Poisson's ratio, volume per atom, elastic constant C44 and elastic constant C12 for a set of crystals that contain platinum

For 7 crystals that contain platinum, we calculated the Poisson's ratio, volume per atom, elastic constant C44 and elastic constant C12 with MACE-MPA-0 as implemented in MACE.

| crystal | Poisson's ratio | volume per atom (Å³) | C44 (GPa) | C12 (GPa) |
|---|---|---|---|---|
| CoNiPtSi6 (I4mm) | 0.3930 | 14.21 | 41 | 110.5 |
| Al4NiPt (I422) | 0.3289 | 15.21 | 42 | 141.2 |
| PtIrMo6 (Pm-3) | 0.3852 | 15.50 | 55 | 221.3 |
| LiGaAgPt (F-43m) | 0.4367 | 15.52 | 37 | 96.9 |
| ThPt3 (P6_3/mmc) | 0.3589 | 19.19 | 45 | 155.9 |
| LaInPt (P-62m) | 0.3165 | 24.32 | 45 | 52.5 |
| PtSn3Te8 (P-3m1) | 0.4104 | 29.82 | 5 | 33.0 |

Crystals with a higher elastic constant C44 tend to have a higher elastic constant C12 as well. LaInPt and CoNiPtSi6 run against this tendency. LaInPt has the higher elastic constant C44 of the two (45 GPa against 41 GPa), yet its elastic constant C12 is lower (52.5 GPa against 110.5 GPa). Across the table, the elastic constant C12 spans from 33.0 GPa for PtSn3Te8 up to 221.3 GPa for PtIrMo6.